Values of maximum shift of a host atom and defect formation energy in point defects in crystals that contain molybdenum

This entry gives the calculated maximum shift of a host atom and defect formation energy for 10 point defects in crystals that contain molybdenum, obtained with PET-OMAD-S in UPET.

\begin{tabular}{lrrrr}
\hline
crystal & crystal structure & defect & max. shift of a host atom (Å) & defect formation energy (eV) \\
\hline
TaWMo2N4 & P3m1 & Mo-on-W antisite, cell of 32 atoms & 0.065 & -0.6 \\
RuMo & WC type & Ru-on-Mo antisite, cell of 36 atoms & 0.030 & -0.3 \\
MoTeSe & – & Te-on-Se antisite (site 1 of 2), sheet, cell of 36 atoms & 0.072 & 0.5 \\
WMoSi2Ge2 & P4mm & Ge-on-Si antisite (next to 5 Ge, 4 Mo and 1 W), cell of 24 atoms & 0.025 & 0.5 \\
WMo2Ge6 & C2/m & Mo-on-Ge antisite (next to 5 Ge and 5 Mo), cell of 27 atoms & 0.058 & 2.0 \\
Mo3Si & Pm-3n & Mo vacancy, cell of 31 atoms & 0.128 & 2.1 \\
ZrHfMoN3 & P3m1 & Zr vacancy (site 1 of 2), cell of 47 atoms & 0.066 & 3.0 \\
Ta3WMo2 & Amm2 & Ta vacancy (next to 4 Mo, 8 Ta and 2 W), cell of 23 atoms & 0.082 & 3.3 \\
Be2Mo & P6\_3/mmc & Mo-on-Be antisite (site 1 of 2), cell of 36 atoms & 0.123 & 3.5 \\
TiMoN2 & Pmm2 & Ti vacancy, cell of 31 atoms & 0.127 & 4.2 \\
\hline
\end{tabular}

Crystals with a larger maximum shift of a host atom tend to have a higher defect formation energy as well, though not in every case. Against the trend, the defect formation energy of the Mo-on-W antisite in TaWMo2N4 is lower than that of the Ge-on-Si antisite in WMoSi2Ge2, −0.6 eV against 0.5 eV, although its maximum shift of a host atom is larger, 0.065 Å against 0.025 Å.

A further exception involves the Mo vacancy in Mo3Si and the Ta vacancy in Ta3WMo2: the Mo vacancy in Mo3Si has the larger maximum shift of a host atom (0.128 Å against 0.082 Å), yet its defect formation energy of 2.1 eV is lower than the 3.3 eV of the Ta vacancy in Ta3WMo2. At 4.2 eV, the defect formation energy of the Ti vacancy in TiMoN2 is the highest in the table. The lowest defect formation energy belongs to the Mo-on-W antisite in TaWMo2N4, with −0.6 eV. The Mo vacancy in Mo3Si and the Ti vacancy in TiMoN2 have nearly the same maximum shift of a host atom (0.128 Å and 0.127 Å) but clearly different defect formation energies (2.1 eV and 4.2 eV). The defects considered are neutral. Their energies take the pure elements as the reservoir for exchanged atoms.